The values of electron affinity and minimum direct gap shown here for 11 films that contain tellurium were obtained from calculations with HISS, run in the unnamed code. The calculations start from structures that had previously been relaxed with HSE06.

```
crystal            crystal structure    film  electron affinity (eV)  minimum direct gap (eV)
Ag2GeTeS2(010)                  Imm2  11.9 Å                    4.35                    1.490
In2GeTe(110)                   I-42d   6.8 Å                    4.13                    1.189
ZnTe(11-20)                   P6_422   9.2 Å                    3.88                    1.601
Ga2In2Te5S(010)                   Cm   8.3 Å                    3.85                    2.345
Sc2TeS2(010)                    Immm  10.1 Å                    3.75                    2.631
Ga2GeTe(110)                   I-42d   4.2 Å                    3.71                    1.990
MgHgTe2(110)                   I-42d  11.4 Å                    3.68                    2.388
Sn2Te5(100)                     C2/m  11.7 Å                    3.65                    1.535
Pb5Te3Se2(11-20)                R-3m   8.9 Å                    3.61                    1.663
TeO2(100)                 P2_12_12_1  10.7 Å                    3.36                    4.621
Mg2CdHgTe4(11-20)               P3m1   6.9 Å                    3.33                    2.826
```

The electron affinity ranges from 3.33 eV for Mg2CdHgTe4(11-20) to 4.35 eV for Ag2GeTeS2(010). On the whole, electron affinity and minimum direct gap move in opposite directions here: where the electron affinity is larger, the minimum direct gap is mostly smaller. The comparison of Ga2In2Te5S(010) with Sn2Te5(100) runs against the tendency: the electron affinity of Ga2In2Te5S(010) is larger (3.85 eV against 3.65 eV), whereas its minimum direct gap is larger (2.345 eV against 1.535 eV). The same kind of deviation appears for Sc2TeS2(010) and Pb5Te3Se2(11-20). With 3.75 eV, Sc2TeS2(010) has the larger electron affinity of the two (against 3.61 eV for Pb5Te3Se2(11-20)), and yet its minimum direct gap of 2.631 eV is larger than the value of 1.663 eV for Pb5Te3Se2(11-20). The mean electron affinity is 4.06 eV for the 3 crystals that contain germanium and 3.64 eV for all other entries. With electron affinities of 3.36 eV and 3.33 eV, TeO2(100) and Mg2CdHgTe4(11-20) are almost alike in this respect, but the minimum direct gap is 4.621 eV for TeO2(100) and 2.826 eV for Mg2CdHgTe4(11-20).